### Calculated density, formation energy and mean nearest-neighbour distance of crystals of space group R-3m

This brief covers 10 crystals of space group R-3m. Their density, formation energy and mean nearest-neighbour distance, as listed in the table, were calculated with PBE in VASP 6.6.1. The values of mean atomic mass derive from the composition, not from the calculations.

```
crystal     density (g/cm³)  formation energy (eV/atom)  mean nearest-neighbour distance (Å)  mean atomic mass (u)
LiBiO2                  7.5                     −1.3207                                 2.39                  62.0
Ba2NCl                  4.7                     −1.3131                                 2.96                  81.0
ZnCdO2                  7.3                     −1.1176                                 2.24                  52.4
Nb3N2                   8.1                     −0.8822                                 2.17                  61.3
Al4NiRhRu2              7.5                     −0.8111                                 2.55                  59.0
Y2Ni3S2                 5.8                     −0.8103                                 2.38                  59.7
TiVC2                   5.3                     −0.7061                                 2.11                  30.7
Ga5Co2Ru3               9.7                     −0.2732                                 2.52                  77.0
SiGe5N8                 6.0                     −0.1018                                 1.93                  35.9
GaCd6Bi                 8.0                      0.0822                                 3.02                 119.1
```

In general, the mean atomic mass is higher where the mean nearest-neighbour distance is larger, although the trend is not strict. The tendency does not hold for Al4NiRhRu2 compared with LiBiO2. Although the mean nearest-neighbour distance of Al4NiRhRu2 is larger, 2.55 Å as opposed to 2.39 Å, its mean atomic mass of 59.0 u is lower than the 62.0 u of LiBiO2. Of all entries, the mean nearest-neighbour distance is largest for GaCd6Bi, at 3.02 Å, and smallest for SiGe5N8, at 1.93 Å.